Table of density, mean nearest-neighbour distance, density of states near the Fermi level and formation energy for crystals that contain tantalum

This table covers 13 crystals that contain tantalum. For each crystal it gives density, mean nearest-neighbour distance, density of states near the Fermi level and formation energy, as calculated with r2SCAN in the unnamed plane-wave code.

```
crystal    structure  density (g/cm³)  mean nearest-neighbour distance (Å)  DOS within 0.2 eV of the Fermi level (states/eV per atom)  formation energy (eV/atom)
Ta2NbCN2        P3m1            12.44                               2.2190                                                       0.39                      -1.012
TiTaW2          P4mm            14.99                               2.7461                                                       1.11                      -0.001
TiTaNb2C4       P2/m             8.77                               2.2101                                                       0.33                      -0.827
HfTa2NbC4       C2/m            12.36                               2.2347                                                       0.29                      -0.853
Ta2VN3           R32            12.48                               2.1657                                                       0.04                      -1.325
Ta2WN3         P-6m2            15.39                               2.2065                                                       0.35                      -0.921
Ta2Ni3        P4/nmm            13.29                               2.5749                                                       0.44                      -0.284
Ta2Ru         I4/mmm            15.56                               2.7543                                                       0.88                      -0.331
Ta2AsP          Imm2            11.75                               2.5497                                                       0.12                      -0.824
TiTaSi2        P-6m2             7.71                               2.6586                                                       0.39                      -0.361
TaNb3B4        Pm-3m             8.57                               2.3011                                                       0.21                      -0.689
TaSi2         P6_422             9.11                               2.5663                                                       0.33                      -0.459
Ta2VWC2         P3m1            13.50                               2.1237                                                       0.40                      -0.522
```

At 2.7543 Å, Ta2Ru has the largest mean nearest-neighbour distance in the table. At the other end stands Ta2VWC2, with 2.1237 Å. A higher formation energy mostly goes with a larger mean nearest-neighbour distance. This is a tendency, not a strict rule. Compare Ta2VWC2 with Ta2NbCN2. The formation energy of Ta2VWC2 is higher: -0.522 eV/atom against -1.012 eV/atom. The mean nearest-neighbour distance of Ta2VWC2 is smaller: 2.1237 Å against 2.2190 Å.